The table below lists the minimum optical phonon frequency, Fermi velocity and mean nearest-neighbour distance of 8 crystals of space group P6_3/mmc, calculated with PBE in GPAW. The mean atomic mass is obtained from the formula of each compound and is therefore not an outcome of the calculations.

| crystal | min. optical phonon at Γ (cm⁻¹) | mean atomic mass (u) | mean Fermi velocity (×10⁵ m/s) | mean nearest-neighbour distance (Å) |
|---|---|---|---|---|
| TiGe | 101.38 | 60.2 | 3.055 | 2.53 |
| Co | 111.35 | 58.9 | 3.248 | 2.49 |
| VC | 319.25 | 31.5 | 3.631 | 2.00 |
| Rh | 87.91 | 102.9 | 3.911 | 2.72 |
| Ru | 104.62 | 101.1 | 5.016 | 2.68 |
| AlC | 144.51 | 19.5 | 5.028 | 2.02 |
| Cu | 74.68 | 63.5 | 9.777 | 2.57 |
| In | 13.67 | 114.8 | 11.119 | 3.37 |

Of all crystals listed, VC shows the highest minimum optical phonon frequency (319.25 cm⁻¹). At the other end of the range stands In, with 13.67 cm⁻¹. As a rule, though not without exceptions, a larger mean nearest-neighbour distance is accompanied by a lower minimum optical phonon frequency. A counterexample is provided by Rh and Cu. The former has the larger mean nearest-neighbour distance, 2.72 Å as opposed to 2.57 Å, but the higher minimum optical phonon frequency, 87.91 cm⁻¹ as opposed to 74.68 cm⁻¹.